Sheets that contain fluorine: work function and mean nearest-neighbour distance

The table below lists the work function and mean nearest-neighbour distance of 6 sheets that contain fluorine. All values were calculated with PBEsol in VASP.

| crystal | work function (eV) | mean nearest-neighbour distance (Å) |
|---|---|---|
| AgF | 7.38 | 2.3568 |
| YF | 3.03 | 2.3478 |
| AgF2 | 7.02 | 2.0729 |
| TiF3 | 4.68 | 1.9759 |
| VCrF6 | 6.02 | 1.9235 |
| NiO8F2 | 7.09 | 1.5798 |

For this set of crystals, there is no clear link between the mean nearest-neighbour distance and the work function. A similar mean nearest-neighbour distance does not mean a similar work function: AgF and YF have 2.3568 Å and 2.3478 Å, but 7.38 eV and 3.03 eV.